Using PySCF 2.15.1 with PBE, we calculated the band gaps of 7 crystals of space group P4/nmm, and the results are collected in the table. The mean atomic mass needs no calculation beyond the formula itself.

| crystal | mean atomic mass (u) | band gap (eV) |
|---|---|---|
| Bi | 209 | 0.000 |
| EuPdPtAs2 | 121 | 0.000 |
| EuAgPdAs2 | 103 | 0.000 |
| BaSrHfTiO6 | 55 | 1.734 |
| CsNaTe | 94 | 1.949 |
| NbAsO5 | 35 | 2.957 |
| LaIO | 94 | 3.898 |

Crystals that contain oxygen, 3 in all, reach a mean band gap of 2.863 eV. The remaining ones come to 0.487 eV. Across the table, mean atomic mass mostly falls as band gap increases, so a larger band gap tends to mean a lower mean atomic mass. Consider LaIO and BaSrHfTiO6. Although the band gap of LaIO is larger (3.898 eV against 1.734 eV), its mean atomic mass is higher: 94 u against 55 u.